## Results for crystals of space group R3m: c-axis thermal expansion coefficient at 300 K, lattice thermal conductivity at 300 K, Grüneisen parameter and elastic constant C33

The table lists c-axis thermal expansion coefficient at 300 K, lattice thermal conductivity at 300 K, Grüneisen parameter and elastic constant C33 for 6 crystals of space group R3m. All values were calculated with PET-OMAD-S in UPET 0.3.1.

| crystal | c-axis thermal expansion coefficient at 300 K (×10⁻⁶/K) | lattice thermal conductivity at 300 K (W/(m K)) | Grüneisen parameter at 300 K | C33 (GPa) |
|---|---|---|---|---|
| GeTe | −2.11 | 5.97 | 0.895 | 47 |
| BaTiO3 | 4.89 | 6.84 | 1.044 | 236 |
| Zn2TeS | 25.91 | 9.78 | 1.025 | 108 |
| Si3Sn | 6.09 | 35.41 | 0.544 | 132 |
| Si3Ge | 3.70 | 62.17 | 0.495 | 163 |
| GaInN2 | 3.71 | 64.11 | 0.865 | 303 |

Most pairs of crystals follow one pattern. The one with the larger Grüneisen parameter has the lower lattice thermal conductivity at 300 K. BaTiO3 and GeTe go against this. The Grüneisen parameter of BaTiO3 is larger, 1.044 against 0.895. Yet its lattice thermal conductivity at 300 K is higher, 6.84 W/(m K) against 5.97 W/(m K). The Grüneisen parameter ranges from 0.495 for Si3Ge to 1.044 for BaTiO3.